Calculations with optB88-vdW in VASP gave Drude plasma energy and product of resistivity and mean free path for 6 crystals that contain titanium. The results are listed below.

| crystal | Drude plasma energy (eV) | resistivity × mean free path (×10⁻¹⁶ Ω m²) |
|---|---|---|
| HfTiC2 (P4/mmm) | 3.44 | 25.7 |
| TiC (rock salt) | 3.51 | 24.2 |
| TiAl (P4/mmm) | 4.81 | 8.9 |
| Ti2CN (P4/mmm) | 5.67 | 9.4 |
| TiN (rock salt) | 7.57 | 6.1 |
| TiMo (CsCl type) | 8.42 | 3.7 |

The product of resistivity and mean free path is largest for HfTiC2 (25.7 ×10⁻¹⁶ Ω m²) and smallest for TiMo (3.7 ×10⁻¹⁶ Ω m²). Where the Drude plasma energy is higher, the product of resistivity and mean free path is mostly smaller. Ti2CN and TiAl break the trend. The Drude plasma energy is higher for Ti2CN (5.67 eV) than for TiAl (4.81 eV). The product of resistivity and mean free path is larger for Ti2CN (9.4 ×10⁻¹⁶ Ω m²) than for TiAl (8.9 ×10⁻¹⁶ Ω m²). The mean product of resistivity and mean free path is 19.8 ×10⁻¹⁶ Ω m² for the 3 crystals that contain carbon. It is 6.2 ×10⁻¹⁶ Ω m² for the rest.